Calculations with HSE06@PBE, performed in GPAW 26.7.0, provide the band gaps of the 9 crystals that contain rubidium gathered in the following table. The crystal structures entering these calculations had been relaxed with LDA in a prior step. The mean atomic mass listed in the table follows from the formula alone and was not computed.

| crystal | structure | band gap (eV) | mean atomic mass (u) |
|---|---|---|---|
| Rb2PdTe2 | Immm | 0.923 | 107 |
| Rb5SeCl3 | P-62m | 1.630 | 68 |
| Rb4BrCl3 | Pmmm | 6.038 | 66 |
| Rb2Zn3TeN2 | P6/mmm | 1.455 | 65 |
| RbCdCl3 | cubic perovskite | 3.187 | 61 |
| Rb4CaCd3Cl12 | Im-3m | 4.192 | 57 |
| Cs2RbTaO8 | I-42m | 5.904 | 55 |
| Rb4Ca3CdCl12 | Im-3m | 6.176 | 50 |
| RbLiO | P6_3/mmc | 4.316 | 36 |

At one end of the range stands Rb4Ca3CdCl12, with a band gap of 6.176 eV, and at the other Rb2PdTe2, with 0.923 eV. A larger band gap generally goes along with a lower mean atomic mass in this set. Not every pair follows this pattern. Although Rb4BrCl3 has a larger band gap than Rb4CaCd3Cl12, 6.038 eV versus 4.192 eV, its mean atomic mass of 66 u is higher than that of Rb4CaCd3Cl12, which is 57 u.